## Table: density and volume per atom of crystals that contain europium

This table holds the calculated density and volume per atom of 10 crystals that contain europium. The calculations were done in the unnamed plane-wave code at the PBE level.

| crystal | density (g/cm³) | volume per atom (Å³) |
|---|---|---|
| KEu3 (Cu3Au type) | 4.20 | 48.917 |
| EuFe4As12 (Im-3) | 7.23 | 17.224 |
| EuS3 (Immm) | 3.62 | 28.415 |
| EuS2 (fluorite) | 4.73 | 25.264 |
| Eu2MgSb2 (P4/mmm) | 3.53 | 53.821 |
| EuFe3 (Cu3Au type) | 8.53 | 15.558 |
| Eu2BeAs2 (P4/mmm) | 4.81 | 31.957 |
| CsEu (WC type) | 3.42 | 69.118 |
| EuBi (zinc blende) | 5.85 | 51.222 |
| EuRu3 (Cu3Au type) | 11.05 | 17.105 |

The density is highest for EuRu3 (11.05 g/cm³) and lowest for CsEu (3.42 g/cm³). The density and the volume per atom tend to move in opposite directions: where the density is higher, the volume per atom is usually smaller. EuBi and EuS3 go against this tendency. With a density of 5.85 g/cm³, EuBi is above EuS3 (3.62 g/cm³), while the volume per atom of EuBi, 51.222 Å³, is larger than that of EuS3, 28.415 Å³. The density of EuBi is higher than that of EuS3, despite its larger volume per atom. Its atoms are heavier on average (180.47 u against 62.04 u), and since density is mean atomic mass divided by volume per atom, this is what decides it. With PBE, calculated volumes usually come out slightly too large, so the densities are slightly too low.